Computed mean nearest-neighbour distance and formation energy of crystals of two elements

The following 7 crystals of two elements were calculated with PET-OMat-S in UPET 0.3.1, and the table reports their mean nearest-neighbour distance and formation energy.

| crystal | structure | mean nearest-neighbour distance (Å) | formation energy (eV/atom) |
|---|---|---|---|
| Ni3C | P6_322 | 1.88 | 0.034 |
| Ga6Mo | Fm-3m | 2.77 | 0.020 |
| Ru9Re | P-6m2 | 2.66 | -0.014 |
| Li3Mg2 | C2/m | 2.94 | -0.036 |
| TiSn2 | I4/mcm | 2.90 | -0.229 |
| NbIr3 | Cu3Au type | 2.78 | -0.589 |
| YBi | rock salt | 3.17 | -0.882 |

The mean nearest-neighbour distance is largest for YBi and smallest for Ni3C, with values of 3.17 Å and 1.88 Å respectively. A larger mean nearest-neighbour distance usually goes with a lower formation energy in this table. A case that does not fit is the comparison of Li3Mg2 (mean nearest-neighbour distance 2.94 Å, formation energy -0.036 eV/atom) with NbIr3 (mean nearest-neighbour distance 2.78 Å, formation energy -0.589 eV/atom), where the larger mean nearest-neighbour distance is accompanied by a higher formation energy. Although their mean nearest-neighbour distances are almost equal, at 2.77 Å and 2.78 Å, Ga6Mo and NbIr3 differ markedly in formation energy: 0.020 eV/atom against -0.589 eV/atom.